## Calculated effective hole mass and band gap of crystals that contain phosphorus

In a series of SIESTA 5.4.2 calculations with PBEsol+D3(BJ), the effective hole mass and band gap were determined for 12 crystals that contain phosphorus, and the table summarizes the outcome.

```
crystal	hole mass (mₑ)	band gap (eV)
AlIn2As2P (Imm2)	0.125	0.682
GaIn3P4 (R3m)	0.158	0.645
InBSbP (R3m)	0.176	0.478
AlGa2As2P (I-4m2)	0.182	1.450
Al4SbAs2P (Amm2)	0.237	0.639
AlGa3P4 (I-42m)	0.248	1.472
Al7Sb4P3 (Imm2)	0.258	0.634
AlGaInP3 (Cm)	0.260	1.422
AlBSbP (P3m1)	0.283	0.631
Al4Sb2AsP (Pm)	0.319	0.534
KMgP (P4/nmm)	0.714	2.048
K5AuAsP (P6_3mc)	2.091	0.692
```

The values of effective hole mass give no useful indication of the band gap within this set of crystals.